Point defects in crystals that contain hafnium: change in volume per atom and density of states near the Fermi level

Below you will find 12 point defects in crystals that contain hafnium, each with its change in volume per atom and density of states near the Fermi level as calculated in Quantum ESPRESSO with PBEsol.

| crystal | crystal structure | defect | change in volume (%) | DOS within 0.4 eV of the Fermi level (states/eV per atom) |
|---|---|---|---|---|
| YHfC4 | Pmmm | 25% Ca | 0.54 | 0.22 |
| ZrHfTiN3 | Imm2 | 16.7% C | 1.25 | 0.33 |
| Zr2HfTi3N6 | P3m1 | 16.7% O | 0.28 | 0.38 |
| Hf8C5 | R-3m | 3.12% Zr | 0.15 | 0.41 |
| Hf3TiC4 | Pm-3m | N-doped, cell of 32 atoms | −0.33 | 0.16 |
| HfTiSi2 | Pmn2_1 | 25% Zr | 2.44 | 0.33 |
| HfN | rock salt | F-doped, cell of 32 atoms | 1.26 | 0.31 |
| HfTi3N4 | R-3m | Zr-doped, cell of 32 atoms | 0.22 | 0.38 |
| Zr2HfN3 | P-3m1 | 16.7% F | 4.08 | 0.39 |
| Hf2NbVC4 | Pmmm | 12.5% N | −0.41 | 0.32 |
| HfC | I4/mmm | 6.25% N, +1% biaxial strain in the (001) plane | −0.17 | 0.15 |
| HfTa2C3 | P-3m1 | 5.56% P | 2.46 | 0.28 |

If you sort the crystals by density of states near the Fermi level, the change in volume per atom jumps around without any clear trend.